Calculated values of the Grüneisen parameter, static permittivity and electronic permittivity are reported here for 12 crystals with the rock-salt structure. All calculations were carried out in VASP at the PBEsol level.

| crystal | Grüneisen parameter at 300 K | static relative permittivity | electronic relative permittivity |
|---|---|---|---|
| CaTe | 1.48 | 12.42 | 6.870 |
| AgBr | 2.49 | 13.47 | 6.502 |
| BaSe | 1.46 | 13.60 | 5.578 |
| MgS | 1.65 | 14.54 | 5.479 |
| CaS | 1.46 | 11.64 | 5.211 |
| SrS | 1.45 | 11.44 | 4.869 |
| TlCl | 1.97 | 19.80 | 4.666 |
| KI | 1.61 | 5.45 | 2.949 |
| RbI | 1.65 | 5.31 | 2.865 |
| KBr | 1.59 | 5.28 | 2.615 |
| RbCl | 1.60 | 5.34 | 2.394 |
| LiF | 1.66 | 8.74 | 2.089 |

For AgBr a Grüneisen parameter of 2.49 was obtained, the largest in the set, and for SrS one of 1.45, the smallest. The Grüneisen parameter does not follow the electronic permittivity in any clear way here. The Grüneisen parameter is seen to fall at every step of the series MgS 1.65, CaS 1.46, SrS 1.45, in which a single element is replaced by the next one down its group.